**Computed band gap, electron affinity and mean nearest-neighbour distance across sheets that contain sulfur**

This table gives the band gap, electron affinity and mean nearest-neighbour distance of 8 sheets that contain sulfur as calculated with PBE+D3(BJ) in the unnamed code.

```
crystal,form,band gap (eV),electron affinity (eV),mean nearest-neighbour distance (Å)
SiS2,2 layers,3.195,3.25,2.14
WS2,"turned 180°, S over W",1.356,3.91,2.41
SnS2,"parallel, S over Sn",1.344,5.40,2.58
ZrHfSn2S8,single layer,1.311,5.26,2.54
HfS2,4 layers,1.070,5.23,2.54
LuBiS2O,single layer,0.849,4.04,2.45
HfSeS,single layer,0.731,4.98,2.59
ZrHf2Te2S4,2 layers,0.283,5.11,2.61
```

The mean nearest-neighbour distance and the band gap move mostly in opposite directions: a larger mean nearest-neighbour distance usually goes with a smaller band gap. The tendency does not hold for SnS2 compared with LuBiS2O. With 2.58 Å its mean nearest-neighbour distance is larger than the 2.45 Å of LuBiS2O, while its band gap of 1.344 eV is larger than 0.849 eV. The 4 crystals that contain hafnium have a mean band gap of 0.849 eV, the others one of 1.686 eV.